Longitudinal speed of sound, elastic constant C44 and mean nearest-neighbour distance of crystals of three elements

Listed below are 11 crystals of three elements with their longitudinal speed of sound, elastic constant C44 and mean nearest-neighbour distance, as calculated with PBEsol in VASP 6.6.1.

| crystal | longitudinal speed of sound (km/s) | C44 (GPa) | mean nearest-neighbour distance (Å) |
|---|---|---|---|
| Sr4SeS3 (Pm-3m) | 4.90 | 24.75 | 3.02 |
| Ti2CuAu (P4mm) | 5.04 | 97.31 | 2.66 |
| Hg4TeS3 (P-4m2) | 3.05 | 15.34 | 2.59 |
| Ca3GeN (Pm-3m) | 5.99 | 43.90 | 2.58 |
| LuRu2Si2 (I4/mmm) | 5.54 | 69.05 | 2.50 |
| Al5CoNi4 (P4/mmm) | 6.76 | 130.28 | 2.47 |
| Mg3GaN (Pm-3m) | 6.72 | 64.24 | 2.31 |
| ZrHfN2 (P4/mmm) | 6.85 | 122.56 | 2.26 |
| Hf3VN4 (Pm-3m) | 6.48 | 132.56 | 2.21 |
| Cs2NiF6 (Fm-3m) | 2.64 | 7.61 | 2.09 |
| TiCdN2 (I-42d) | 6.09 | 62.52 | 2.00 |

The table showed a tendency for crystals of higher longitudinal speed of sound to have a higher elastic constant C44. An exception was TiCdN2: its longitudinal speed of sound of 6.09 km/s was higher than the 5.04 km/s of Ti2CuAu, yet its elastic constant C44, 62.52 GPa, was lower than that of Ti2CuAu, 97.31 GPa. The highest elastic constant C44 was calculated for Hf3VN4, at 132.56 GPa, and the lowest elastic constant C44 for Cs2NiF6, at 7.61 GPa.